## Computed mean nearest-neighbour distance and maximum zone-centre phonon frequency without LO shift of crystals of space group Pm

The mean nearest-neighbour distance and maximum zone-centre phonon frequency without LO shift of 14 crystals of space group Pm were calculated with PET-OMat-S in UPET 0.3.1 and are listed below.

| crystal | mean nearest-neighbour distance (Å) | max. phonon at Γ, no LO shift (cm⁻¹) |
|---|---|---|
| Ni2Cu3Ag | 2.518 | 267.18 |
| ZrSi4GeN8 | 1.772 | 1036.62 |
| Fe4CoPd | 2.452 | 287.10 |
| BaCa7Zn4S12 | 2.525 | 338.56 |
| Ti2W2Si3Ge | 2.585 | 407.92 |
| Mg5ZnSe5S | 2.529 | 335.68 |
| NiPd2IrSi4 | 2.386 | 421.04 |
| Cu5Au3Sn8 | 2.653 | 231.00 |
| Si7Sn | 2.390 | 487.86 |
| ZrHfW2Si4 | 2.551 | 439.74 |
| Al3In2B3N8 | 1.705 | 1049.20 |
| ZrHfN | 2.245 | 511.31 |
| GaIn5N6 | 2.110 | 585.75 |
| AlAgTe2 | 2.741 | 331.52 |

Of all entries, AlAgTe2 has the largest mean nearest-neighbour distance and Al3In2B3N8 the smallest: 2.741 Å and 1.705 Å. The maximum zone-centre phonon frequency without LO shift tends to be lower where the mean nearest-neighbour distance is larger. An exception: the mean nearest-neighbour distance of Ti2W2Si3Ge is larger than that of Ni2Cu3Ag (2.585 Å against 2.518 Å), but its maximum zone-centre phonon frequency without LO shift is higher (407.92 cm⁻¹ against 267.18 cm⁻¹). A further counterexample is ZrHfW2Si4 compared with Fe4CoPd. Its mean nearest-neighbour distance is larger (2.551 Å against 2.452 Å), and its maximum zone-centre phonon frequency without LO shift is nevertheless higher (439.74 cm⁻¹ against 287.10 cm⁻¹).